The work function and maximum atomic spin moment of 7 films that contain cobalt were calculated with LDA, using Quantum ESPRESSO, and are collected in the table. Before these calculations, all structures were relaxed with PBEsol.

| crystal | crystal structure | film | work function (eV) | max. spin moment of an atom (μB) |
|---|---|---|---|---|
| Ti2Co(101) | I4/mmm | 11.3 Å | 3.4 | 0.000 |
| CaCo2As2(101) | – | 7 Å, As at the surface | 4.7 | 0.001 |
| CdCoIrSi(110) | P4mm | 8.0 Å | 5.0 | 0.550 |
| AlCo(11-20) | R-3m | 9.4 Å | 4.4 | 0.987 |
| CoNi2(0001) | CdI2 type | 18.0 Å | 5.3 | 1.759 |
| Co2Cu3(0001) | – | 10 Å, Co at the surface | 5.5 | 1.762 |
| Co2Ni(0001) | CdI2 type | 12.0 Å | 5.5 | 1.779 |

Across the table, work function and maximum atomic spin moment tend to increase together: crystals with a larger work function mostly have a larger maximum atomic spin moment. The tendency does not hold for CaCo2As2(101) relative to AlCo(11-20): with 4.7 eV against 4.4 eV, CaCo2As2(101) has the larger work function, but its maximum atomic spin moment of 0.001 μB is smaller than that of AlCo(11-20), 0.987 μB.